Density of states near the Fermi level and distance to the site's neighbours of point defects in crystals that contain zirconium

For 9 point defects in crystals that contain zirconium I computed the density of states near the Fermi level and distance to the site's neighbours with rev-vdW-DF2 in VASP, and the results are collected in the table below.

```
crystal	crystal structure	defect	DOS within 0.4 eV of the Fermi level (states/eV per atom)	mean distance to neighbours (Å)
ZrTeSe	P-6m2	12.5% Sb	0.598	3.04
ZrSe3	P2_1/m	25% La	0.381	3.02
ZrPt2Te3Se3	Cm	16.7% In	0.321	2.87
ZrTaTe4	P-3m1	6.25% Br	0.516	2.79
ZrMoS4	P-6m2	Bi-doped, cell of 24 atoms	0.405	2.71
ZrPt2Se6	P-3m1	Hf-doped, cell of 36 atoms	0.201	2.68
Zr2TiSe6	C2/m	Ta-doped, cell of 27 atoms	0.336	2.61
ZrHfTi2Se8	P3m1	4.17% P	0.276	2.44
ZrPtSe3S	P3m1	N-doped, cell of 24 atoms	0.235	2.17
```

ZrTeSe with 12.5% Sb has the highest density of states near the Fermi level in the table at 0.598 states/eV per atom, while Hf-doped ZrPt2Se6 has the lowest at 0.201 states/eV per atom. There is a general tendency for the density of states near the Fermi level to be higher where the distance to the site's neighbours is larger, with some exceptions. The trend breaks for ZrSe3 with 25% La relative to ZrTaTe4 with 6.25% Br, where a larger distance to the site's neighbours (3.02 Å rather than 2.79 Å) comes with a density of states near the Fermi level that is lower, namely 0.381 states/eV per atom rather than 0.516 states/eV per atom. The same happens with ZrPt2Te3Se3 with 16.7% In and Bi-doped ZrMoS4, where ZrPt2Te3Se3 with 16.7% In has a larger distance to the site's neighbours of 2.87 Å against 2.71 Å for Bi-doped ZrMoS4 and still ends up with a lower density of states near the Fermi level, 0.321 states/eV per atom as opposed to 0.405 states/eV per atom. The mean density of states near the Fermi level is 0.478 states/eV per atom over the 3 crystals that contain tellurium and 0.306 states/eV per atom over the others.